We look at 17 point defects in crystals that contain hafnium in this table. The outward shift of the neighbours, maximum shift of a host atom and defect formation energy were calculated with MACE-MPA-0+D3(BJ), using MACE.

```
crystal     crystal structure                                             defect  mean outward shift of neighbours (Å)  max. shift of a host atom (Å)  defect formation energy (eV)
HfTi3O8                  Cmmm          O vacancy (site 1 of 3), cell of 23 atoms                                   0.3                           0.37                           4.7
ZrHfO4                   Pban                       Zr vacancy, cell of 23 atoms                                   0.3                           0.31                          16.1
Hf5SeS9                  P3m1          S vacancy (site 8 of 9), cell of 44 atoms                                   0.3                           0.29                           3.7
BaSrHfTiO6              F-43m                Sr-on-Hf antisite, cell of 40 atoms                                   0.2                           0.63                           7.4
HfO2                 P4_2/mnm                        O vacancy, cell of 23 atoms                                   0.1                           0.19                           0.8
ZrHf2SnO8                Pmmm         O vacancy (next to 3 Hf), cell of 23 atoms                                   0.1                           0.19                           6.1
Hf3TiO8                  C222         Hf vacancy (site 2 of 2), cell of 35 atoms                                   0.1                           0.21                          15.9
ZrHfTi2O8                  P2  Zr-on-Ti antisite (site 2 of 2), cell of 24 atoms                                   0.1                           0.17                          -1.1
ZrHf3O8                 I-42m  Zr-on-Hf antisite (site 2 of 2), cell of 24 atoms                                   0.0                           0.03                           0.6
ZrHf2TiO8               I-42m                Zr-on-Hf antisite, cell of 24 atoms                                   0.0                           0.03                           0.6
HfSn2SeS5                P3m1                 S-on-Se antisite, cell of 36 atoms                                   0.0                           0.03                          -0.3
Zr3HfO8                 P-42m  Hf-on-Zr antisite (site 2 of 2), cell of 24 atoms                                   0.0                           0.03                          -0.6
HfSn2Se6                 C2/m                Hf-on-Sn antisite, cell of 27 atoms                                   0.0                           0.06                          -2.8
HfSiSn2O8                Cmm2          O vacancy (site 1 of 4), cell of 23 atoms                                  -0.1                           0.57                           4.9
Sr2HfSnO6                I4/m                Hf-on-Sr antisite, cell of 30 atoms                                  -0.2                           0.44                           3.4
Zr2Hf3Se10              P-3m1                       Zr vacancy, cell of 44 atoms                                  -0.2                           0.23                           7.4
HfSnS4                   P3m1                       Sn vacancy, cell of 23 atoms                                  -0.2                           1.16                           4.1
```

Crystals with a larger maximum shift of a host atom tend to have a higher defect formation energy as well. The Sn vacancy in HfSnS4 and the Hf vacancy in Hf3TiO8 break the pattern. The Sn vacancy in HfSnS4 has the larger maximum shift of a host atom, at 1.16 Å against 0.21 Å. Its defect formation energy, 4.1 eV, is lower than the 15.9 eV of the Hf vacancy in Hf3TiO8. Compare the Hf-on-Sr antisite in Sr2HfSnO6 with the O vacancy in ZrHf2SnO8 as well. For the Hf-on-Sr antisite in Sr2HfSnO6, the maximum shift of a host atom is larger: 0.44 Å against 0.19 Å. The defect formation energy of the Hf-on-Sr antisite in Sr2HfSnO6 is lower all the same, with 3.4 eV against 6.1 eV. Of all crystals here, the Zr vacancy in ZrHfO4 has the highest defect formation energy: 16.1 eV. The Hf-on-Sn antisite in HfSn2Se6 has the lowest defect formation energy: -2.8 eV.

The defect energies are for neutral defects, with atoms exchanged with the pure elements.